## Computed formation energy, band gap and transverse speed of sound for crystals that contain magnesium

For 9 crystals that contain magnesium, the formation energy, band gap and transverse speed of sound were calculated with PBE using the unnamed code and are given below.

| crystal | formation energy (eV/atom) | band gap (eV) | transverse speed of sound (km/s) |
|---|---|---|---|
| MgCo2O3 (P3m1) | −1.2739 | 0.000 | 2.5 |
| MgCo2O4 (spinel) | −1.5371 | 0.895 | 3.8 |
| Mg2SiSnO6 (R3) | −2.3351 | 3.418 | 4.3 |
| MgTiGeSnO6 (R3) | −2.0721 | 1.232 | 3.4 |
| MgZnCd2S3O (Pm) | −0.9697 | 0.699 | 2.0 |
| Li2MgSb (P4/mmm) | −0.4315 | 0.000 | 3.0 |
| MgS2 (R-3m) | −0.8476 | 0.922 | 2.9 |
| Mg6TeSe5 (P3m1) | −1.1846 | 1.581 | 2.1 |
| MgZrTlAg (F-43m) | −0.0433 | 0.000 | 1.8 |

The transverse speed of sound and the formation energy tend to run in opposite directions: a higher transverse speed of sound usually comes with a lower formation energy. Li2MgSb and Mg6TeSe5 run against this tendency. The transverse speed of sound is 3.0 km/s for Li2MgSb and 2.1 km/s for Mg6TeSe5, but the formation energy of Li2MgSb, −0.4315 eV/atom, is higher than that of Mg6TeSe5, −1.1846 eV/atom. Measured band gaps are usually larger than those calculated with PBE. The calculations leave open whether all of these crystals can be made. Some of them have only been proposed on paper.